r2SCAN calculations in GPAW gave the density of states near the Fermi level and Fermi velocity listed here for 10 crystals that contain tin. The mean atomic mass was derived from the formula alone.

```
crystal      structure  DOS within 0.2 eV of the Fermi level (states/eV per atom)  mean Fermi velocity (×10⁵ m/s)  mean atomic mass (u)
Au3Sn            Fm-3m                                                       0.20                          11.356                177.41
GeSn              P3m1                                                       0.47                          10.232                 95.67
Ag3Sn            Fm-3m                                                       0.22                          12.083                110.58
Li2AgSn          F-43m                                                       0.26                          10.335                 60.12
InAuPdSn         F-43m                                                       0.51                           7.633                134.23
TiGeSnC           P3m1                                                       0.66                           2.819                 62.80
Cu3Sn            Fm-3m                                                       0.20                          13.132                 77.34
InAgSn            P3m1                                                       0.36                          10.700                113.80
Zn2Sn     antifluorite                                                       0.24                          11.791                 83.16
Co2CuSn        Heusler                                                       0.66                           3.175                 75.03
```

- On the whole, a higher density of states near the Fermi level went with a lower Fermi velocity in this table.
- Ag3Sn and Au3Sn did not fit the tendency. Ag3Sn had the higher density of states near the Fermi level, 0.22 states/eV per atom against 0.20 states/eV per atom, and still the higher Fermi velocity, 12.083 ×10⁵ m/s against 11.356 ×10⁵ m/s.
- Going down the group in Cu3Sn 0.20 states/eV per atom, Ag3Sn 0.22 states/eV per atom, Au3Sn 0.20 states/eV per atom, the density of states near the Fermi level followed no single direction.